**Table of band gap, lattice parameter a and density for crystals of space group P-4m2 that contain nitrogen**

Listed below are 10 crystals of space group P-4m2 that contain nitrogen with their band gap, lattice parameter a and density, calculated in CP2K at the PBEsol level.

\begin{tabular}{lrrr}
\hline
crystal & band gap (eV) & a (Å) & density (g/cm³) \\
\hline
B2SbN & 0.000 & 2.7271 & 5.45 \\
AlBN2 & 2.906 & 2.8052 & 3.36 \\
B2PN & 0.299 & 2.8912 & 3.19 \\
B2AsN & 0.000 & 2.9821 & 4.81 \\
ScAlGa2N4 & 2.144 & 3.2369 & 4.64 \\
AlGa2SbN4 & 0.000 & 3.2582 & 5.52 \\
ScAlN2 & 2.059 & 3.2623 & 3.35 \\
YGaN2 & 0.289 & 3.4748 & 5.30 \\
Ga2AsN & 0.000 & 3.6073 & 5.67 \\
In2AsN & 0.000 & 3.9190 & 6.12 \\
\hline
\end{tabular}

The 4 crystals that contain aluminium have a mean band gap of 1.777 eV, the others a mean of 0.098 eV. Ordering the crystals by density shows that the band gap is generally smaller where the density is higher. The tendency does not hold for AlBN2 compared with B2PN. Although the density of AlBN2 is higher, at 3.36 g/cm³ against 3.19 g/cm³, its band gap of 2.906 eV is larger than the 0.299 eV of B2PN.

Measured band gaps are usually larger than those from PBEsol.